Calculated density and volume per atom for elemental crystals

This memo reports density and volume per atom for 15 elemental crystals. All values come from CHGNet 0.3.0 calculations in the chgnet package.

| crystal | structure | density (g/cm³) | volume per atom (Å³) |
|---|---|---|---|
| Ni | bcc | 9.019 | 10.8 |
| Ni | I4/mmm | 8.962 | 10.9 |
| Mn | Fmmm | 8.333 | 10.9 |
| Co | bcc | 8.885 | 11.0 |
| Co | Fd-3m | 8.572 | 11.4 |
| Cr | bcc | 7.398 | 11.7 |
| Cu | hcp | 8.935 | 11.8 |
| Re | hcp | 20.515 | 15.1 |
| Ti | R-3m | 4.552 | 17.5 |
| Au | I4/mmm | 17.980 | 18.2 |
| Sn | bcc | 7.093 | 27.8 |
| Na | bcc | 1.023 | 37.3 |
| La | bcc | 6.152 | 37.5 |
| Sr | hcp | 2.653 | 54.8 |
| Cs | hcp | 1.851 | 119.2 |

A larger volume per atom usually goes with a lower density in this set. Au and Mn go the other way. Au has the larger volume per atom, 18.2 Å³ against 10.9 Å³, and still its density is higher, 17.980 g/cm³ against 8.333 g/cm³.

Although Au has more volume per atom than Mn, it has the higher density. The mean atomic mass explains this fully: 197 u for Au against 55 u for Mn. Density equals mean atomic mass over volume per atom, so the heavier atoms outweigh the extra room. The pair of Re and Co (bcc) likewise runs against the trend. Although Re has a larger volume per atom (15.1 Å³, against 11.0 Å³), its density is higher, at 20.515 g/cm³ compared with 8.885 g/cm³ for Co (bcc). The atoms of Re take up more room than those of Co (bcc), yet Re has the higher density. Its mean atomic mass of 186 u against 59 u for Co (bcc) explains this, because density is mean atomic mass over volume per atom.